## On the distance to the site's neighbours, change in volume per atom and maximum gap near the Fermi level of point defects in crystals that contain gallium

For 11 point defects in crystals that contain gallium, the table gives the distance to the site's neighbours, change in volume per atom and maximum gap near the Fermi level as calculated with PBE in VASP.

| crystal | crystal structure | defect | mean distance to neighbours (Å) | change in volume (%) | max. gap near the Fermi level (eV) |
|---|---|---|---|---|---|
| GaInAsP | R3m | C-doped, cell of 28 atoms | 2.167 | -3.22 | 0.2 |
| GaInP2 | R3m | 14.3% Pb, +1.5% biaxial strain in the (0001) plane | 2.742 | 1.13 | 0.4 |
| Zn3GaInO6 | R3m | Ge-doped, cell of 44 atoms | 2.015 | -0.99 | 0.6 |
| Sc2GaN3 | C2/m | Ti-doped, cell of 24 atoms | 2.159 | -1.38 | 0.7 |
| Ga5InP6 | P3m1 | 6.67% Zn | 2.391 | -0.28 | 1.0 |
| Al2GaInP4 | P-4m2 | 6.25% Bi | 2.652 | 2.85 | 1.0 |
| Al3Ga4P7 | R3m | 8.33% Si | 2.297 | -0.49 | 1.2 |
| GaAlP2 | R3m | 14.3% Ge | 2.428 | 0.40 | 1.6 |
| ScGa2InO6 | R3 | 25% Sn | 2.216 | 4.67 | 1.9 |
| AlGaO3 | C2/m | 8.33% N | 2.019 | 1.50 | 2.1 |
| ScAlGa2O6 | R3 | Hf-doped, cell of 40 atoms | 2.099 | 2.06 | 3.6 |

In most cases, where the maximum gap near the Fermi level is larger, the change in volume per atom is larger too. Al3Ga4P7 with 8.33% Si and GaInP2 with 14.3% Pb depart from this pattern. The maximum gap near the Fermi level is larger for Al3Ga4P7 with 8.33% Si (1.2 eV) than for GaInP2 with 14.3% Pb (0.4 eV), yet the change in volume per atom of Al3Ga4P7 with 8.33% Si, at -0.49 %, is smaller than the 1.13 % found for GaInP2 with 14.3% Pb.